# Table: density, refractive index, band gap and static permittivity, crystals of space group P-43m that contain selenium

Table of density, refractive index, band gap and static permittivity, calculated with PBE in VASP 6.6.1, covering 10 crystals of space group P-43m that contain selenium.

```
crystal	density (g/cm³)	long-wavelength refractive index	band gap (eV)	static relative permittivity
TaCu3Se4	6.04	2.6	1.61	7
NbCu3Se4	5.30	2.7	1.37	7
Zn4Se3S	4.85	2.6	1.31	10
NaTiCu3Se4	4.62	2.6	1.36	8
Zn4SeS3	4.32	2.5	1.73	10
Mg3CdSe4	3.77	2.3	1.93	8
Mg3ZnSe4	3.62	2.3	2.08	8
Mg4TeSe3	3.34	2.2	2.09	8
Be4SeS3	2.89	2.3	2.66	7
NaLi3TiSe4	2.84	2.0	2.17	7
```

On the whole, crystals with a higher refractive index also have a higher density, though not without exception. Compare NbCu3Se4 with TaCu3Se4: NbCu3Se4 has the higher refractive index (2.7 against 2.6) but the lower density (5.30 g/cm³ against 6.04 g/cm³). TaCu3Se4 has the highest density, at 6.04 g/cm³. NaLi3TiSe4 has the lowest, at 2.84 g/cm³.